This table covers 16 films with (10-10) faces. It shows minimum direct gap and ionisation energy. Each value is an SCAN result from VASP. All structures come from an earlier relaxation with PBEsol.

```
crystal             crystal structure                     film  minimum direct gap (eV)  ionisation energy (eV)
Al5InSeC3S2(10-10)                  –  10 Å, In at the surface                      1.2                    4.68
LiIO3(10-10)                     P6_3                    4.7 Å                      5.0                    6.53
BP(10-10)                    wurtzite                   11.0 Å                      1.8                    5.23
SiGe(10-10)                  wurtzite         13.6 Å, H-capped                      0.9                    4.53
SiC(10-10)                   wurtzite         16.0 Å, H-capped                      3.3                    5.13
AlSb(10-10)                  wurtzite                    3.8 Å                      2.3                    5.41
BN(10-10)                           –    9 Å, B at the surface                      5.2                    6.60
ScAl5SeC3S2(10-10)                  –  10 Å, Sc at the surface                      1.9                    3.46
KTlCl2(10-10)                   P-3m1                   15.0 Å                      4.1                    6.39
Al6SeC3S2(10-10)                    –  10 Å, Al at the surface                      1.9                    4.93
AlN(10-10)                   wurtzite                    5.4 Å                      3.1                    5.93
CdPbS2(10-10)                    R-3m                    3.5 Å                      1.0                    4.46
AlAs(10-10)                  wurtzite                   17.4 Å                      2.0                    5.58
Ge(10-10)                    P6_3/mmc         13.9 Å, H-capped                      0.7                    4.37
Mg2ZnO3(10-10)                  P-3m1                   10.4 Å                      0.3                    4.04
Al6SbAs5(10-10)                  P31m                    6.1 Å                      1.3                    5.47
```

Minimum direct gap and ionisation energy tend to move together. Where the minimum direct gap is larger, the ionisation energy is mostly higher. ScAl5SeC3S2(10-10) goes against this. Its minimum direct gap is larger than that of SiGe(10-10), 1.9 eV against 0.9 eV. Yet its ionisation energy is lower: 3.46 eV against 4.53 eV. The same happens with SiC(10-10) and AlAs(10-10). Here SiC(10-10) has a larger minimum direct gap (3.3 eV, compared with 2.0 eV for AlAs(10-10)). Its ionisation energy, however, is lower. The values are 5.13 eV for SiC(10-10) and 5.58 eV for AlAs(10-10).